# Net spin moment per atom and band gap on the k-point mesh across crystals that contain chromium

Below are 12 crystals that contain chromium with their net spin moment per atom and band gap on the k-point mesh, calculated with r2SCAN using VASP 6.6.1. All structures had been relaxed with PBE+U before these calculations. A gap below 0.1 eV counts as zero.

```
crystal      structure  net moment per atom (μB)  gap on the k-point mesh (eV)
Cr2TlMo4O17      P-3m1                       0.1                           0.0
Na3Li5CrO6      P6_3cm                       0.1                           1.9
CrAlCd4O7     P6_3/mmc                       0.2                           0.4
Li2CrOF4          Cmcm                       0.2                           0.0
LaCrSi2O7         Cmme                       0.3                           0.8
MgCr2P4O14         P-1                       0.3                           1.9
MgCr3Fe2O8          Cm                       0.4                           0.1
Na3CrO3          P2_13                       0.4                           0.8
Mg2Cr3O8        P6_3mc                       0.5                           0.3
LiCr2AgO4     P6_3/mmc                       0.8                           1.8
CaCr4O7           C2/c                       1.0                           0.2
Mn2CrGaO5     P6_3/mmc                       1.4                           0.0
```

Crystals that contain lithium (3 of them) average 1.2 eV in band gap on the k-point mesh, against 0.5 eV for the remainder. In this set, the band gap on the k-point mesh and the net spin moment per atom seem to vary independently of each other.